Sheets that contain selenium: calculated mean nearest-neighbour distance and layer spacing

For this exercise we take 9 sheets that contain selenium and tabulate their mean nearest-neighbour distance and layer spacing, values that were calculated with PBEsol+D3 using SIESTA 5.4.2.

| crystal | form | mean nearest-neighbour distance (Å) | layer spacing (Å) |
|---|---|---|---|
| ZnBi2Se4 | 2 layers | 2.774 | 12.2835 |
| Bi2Sb2Te3Se3 | 2 layers | 2.914 | 9.6805 |
| BiSbSe3 | 2 layers | 2.868 | 9.2810 |
| In2TeSe | 2 layers | 2.737 | 8.4868 |
| InSe | 2 layers | 2.657 | 8.2244 |
| Al2SeS | 3 layers | 2.390 | 7.9775 |
| Ga2SeS | turned 180°, S over a hollow | 2.404 | 7.6523 |
| ZnSnSe2 | 3 layers | 2.562 | 7.6128 |
| Sn4Te3SeS4 | 2 layers | 2.716 | 5.9896 |

If we order the crystals by layer spacing, the mean nearest-neighbour distance mostly increases along the list, so a larger layer spacing tends to come with a larger mean nearest-neighbour distance. A case that runs against it is Al2SeS, whose layer spacing of 7.9775 Å exceeds the 5.9896 Å of Sn4Te3SeS4, while its mean nearest-neighbour distance of 2.390 Å is smaller than the value for Sn4Te3SeS4, 2.716 Å. The mean nearest-neighbour distance ranges from 2.390 Å for Al2SeS up to 2.914 Å for Bi2Sb2Te3Se3.